This table holds the band gap, mean nearest-neighbour distance and formation energy of 11 crystals that contain magnesium, calculated with r2SCAN in VASP.

| crystal | band gap (eV) | mean nearest-neighbour distance (Å) | formation energy (eV/atom) |
|---|---|---|---|
| Mg2CrMoN4 (P-3m1) | 0.0 | 2.080 | −0.9524 |
| Li2MgSn (P6_3/mmc) | 0.0 | 2.833 | −0.3605 |
| MgGa2SiAs4 (Ama2) | 0.4 | 2.401 | −0.3845 |
| Mg3Zn2CdTe6 (P31m) | 1.8 | 2.714 | −0.7987 |
| Mg2Cd2Te3Se (Fmm2) | 1.9 | 2.690 | −0.8760 |
| CaMgFeH6 (F-43m) | 2.2 | 1.750 | −0.4364 |
| Mg5TeSeS3 (Cm) | 2.5 | 2.570 | −1.4386 |
| MgZn3S4 (P-43m) | 3.0 | 2.353 | −1.1400 |
| LaMgScO4 (Aem2) | 4.0 | 2.023 | −3.4136 |
| SrMgC2O6 (Pmc2_1) | 5.0 | 1.490 | −2.2766 |
| K2CaMgF6 (Fm-3m) | 7.7 | 2.194 | −3.6609 |

Sorting by formation energy roughly reverses the order by band gap, since higher formation energies tend to come with smaller band gaps. I note CaMgFeH6 against Mg2CrMoN4 as an exception: the formation energy is −0.4364 eV/atom vs. −0.9524 eV/atom, so the formation energy of CaMgFeH6 is higher, while its band gap, 2.2 eV, is larger than the 0.0 eV I get for Mg2CrMoN4.